## Table of Fermi velocity and density of states at the Fermi level for crystals of space group Cmmm

Calculations with PBEsol in FLEUR MaX-R8.1 give the Fermi velocity and density of states at the Fermi level of 6 crystals of space group Cmmm. The table collects the results. The structures used here come from an earlier relaxation with PBE. The mean atomic mass is not a result of the calculations. It follows directly from the formula.

```json
[
  {"crystal": "ZrVSi2", "mean atomic mass (u)": 49.6, "mean Fermi velocity (×10⁵ m/s)": 3.9, "DOS at the Fermi level (states/eV per atom)": 0.537},
  {"crystal": "NbVSi2", "mean atomic mass (u)": 50.0, "mean Fermi velocity (×10⁵ m/s)": 4.9, "DOS at the Fermi level (states/eV per atom)": 0.655},
  {"crystal": "HfVSi2", "mean atomic mass (u)": 71.4, "mean Fermi velocity (×10⁵ m/s)": 3.8, "DOS at the Fermi level (states/eV per atom)": 0.529},
  {"crystal": "TiMo", "mean atomic mass (u)": 71.9, "mean Fermi velocity (×10⁵ m/s)": 4.4, "DOS at the Fermi level (states/eV per atom)": 1.200},
  {"crystal": "TaMo", "mean atomic mass (u)": 138.4, "mean Fermi velocity (×10⁵ m/s)": 6.6, "DOS at the Fermi level (states/eV per atom)": 0.705},
  {"crystal": "TaW", "mean atomic mass (u)": 182.4, "mean Fermi velocity (×10⁵ m/s)": 6.4, "DOS at the Fermi level (states/eV per atom)": 0.767}
]
```

A trend is visible. Crystals with a higher mean atomic mass mostly show a higher Fermi velocity. Compare HfVSi2 and ZrVSi2. The mean atomic mass of HfVSi2 is higher, at 71.4 u against 49.6 u. Yet its Fermi velocity is lower: 3.8 ×10⁵ m/s against 3.9 ×10⁵ m/s. The mean Fermi velocity is 4.2 ×10⁵ m/s among the 3 crystals that contain vanadium. It is 5.8 ×10⁵ m/s among all other entries.